# Calculated density and elastic constant C11 for crystals of space group Fm-3m

All values of density and elastic constant C11 in this table come from MACE-MPA-0 calculations performed with MACE on 8 crystals of space group Fm-3m.

```
crystal,density (g/cm³),C11 (GPa)
Sc6In2O,4.65,114.0
SrTi2SnO6,5.38,311.1
Sr2MgMoO6,5.07,223.2
Sr2OsGeO6,7.25,256.9
Ba2SbPO6,6.28,174.5
Ba2TiTaO6,7.24,261.1
Cs2NaMoF6,4.42,59.2
K2NaCrF6,2.90,80.7
```

There is a general tendency for the elastic constant C11 to be higher where the density is higher. An exception is Sr2OsGeO6: its density (7.25 g/cm³) is higher than that of SrTi2SnO6 (5.38 g/cm³), yet its elastic constant C11, 256.9 GPa, is lower than that of SrTi2SnO6 (311.1 GPa). At the upper end of the range of density lies Sr2OsGeO6 with 7.25 g/cm³, and at the lower end K2NaCrF6 with 2.90 g/cm³.